## Results for the volume per atom and density of crystals of three elements

Using GPAW 26.7.0 and PBE, we determined the volume per atom and density of 10 crystals of three elements. The table summarizes these results. The mean atomic mass in the table was obtained directly from the formula and not from the calculations.

```
crystal,structure,mean atomic mass (u),volume per atom (Å³),density (g/cm³)
Pt6PbSb,P4/mmm,187.4,17.3,17.98
PtW3Si5,Imm2,98.6,14.2,11.51
TaNbP2,C2,84.0,15.9,8.75
Y2Ga5In,I4/mmm,80.2,20.5,6.48
SiGe2Sn,Pm,73.0,25.7,4.73
Ca2AsBr,P-6m2,58.7,33.7,2.89
Si3Ge4C,P3m1,48.3,19.7,4.08
Al3FeCo4,P4/mmm,46.6,11.7,6.63
NaSbO3,Pnma,38.5,11.7,5.45
YAlO3,R32,32.8,11.6,4.68
```

The highest density in the table was found for Pt6PbSb, at 17.98 g/cm³, and the lowest for Ca2AsBr, at 2.89 g/cm³. In general, a higher mean atomic mass went together with a higher density, although not in every case. Against this tendency, the mean atomic mass of SiGe2Sn (73.0 u) exceeded that of Al3FeCo4 (46.6 u), while the density of SiGe2Sn, at 4.73 g/cm³, was lower than that of Al3FeCo4, at 6.63 g/cm³. Density is the mean atomic mass divided by the volume per atom. For SiGe2Sn, the volume per atom of 25.7 Å³, against 11.7 Å³ for Al3FeCo4, was large enough to make it the less dense crystal even though its atoms were heavier. A further exception was found for Ca2AsBr and NaSbO3: Ca2AsBr had the higher mean atomic mass (58.7 u against 38.5 u), yet its density of 2.89 g/cm³ was lower than the 5.45 g/cm³ of NaSbO3. The lower density of Ca2AsBr compared with NaSbO3, despite its heavier atoms, followed from its larger volume per atom, 33.7 Å³ against 11.7 Å³. Density equals mean atomic mass over volume per atom, so the larger volume more than offset the heavier atoms.